## Computed band gaps of crystals of space group P3m1

Calculations with PBE0 in VASP provided the band gaps of the 10 crystals of space group P3m1 collected in the following table. The atomic positions and cell shapes were taken from earlier relaxations carried out with PBE. Unlike the other quantities, the mean atomic mass is determined by the formula alone and was not calculated.

```
crystal      mean atomic mass (u)  band gap (eV)
AlBBiAs                      80.4           1.17
Ga2AsP                       61.3           2.19
Mg2Hg2TeSe3                 101.8           1.44
MgHg3Se2S2                  106.0           1.22
Zn4TeSe2S                    72.4           2.04
Hg4TeSe2S                   140.0           0.68
Al2GaP2N                     33.3           1.51
Al3GaSb4                     79.7           1.77
HfSiC2                       57.6           2.16
Cd4TeSe2S                    95.9           1.53
```

The band gap ranges from 0.68 eV for Hg4TeSe2S to 2.19 eV for Ga2AsP. The table shows a tendency for the band gap to decrease as the mean atomic mass increases, such that crystals with a higher mean atomic mass mostly have a smaller band gap. One deviation concerns Zn4TeSe2S and Al2GaP2N. The mean atomic mass is higher for Zn4TeSe2S, at 72.4 u against 33.3 u, but the band gap of Zn4TeSe2S, 2.04 eV, is larger than that of Al2GaP2N, 1.51 eV. On average, the band gap is 1.11 eV for the 3 crystals that contain mercury and 1.77 eV for the others. The series Zn4TeSe2S 2.04 eV, Cd4TeSe2S 1.53 eV, Hg4TeSe2S 0.68 eV, in which one element is exchanged for heavier members of its group, shows a band gap that decreases at each step.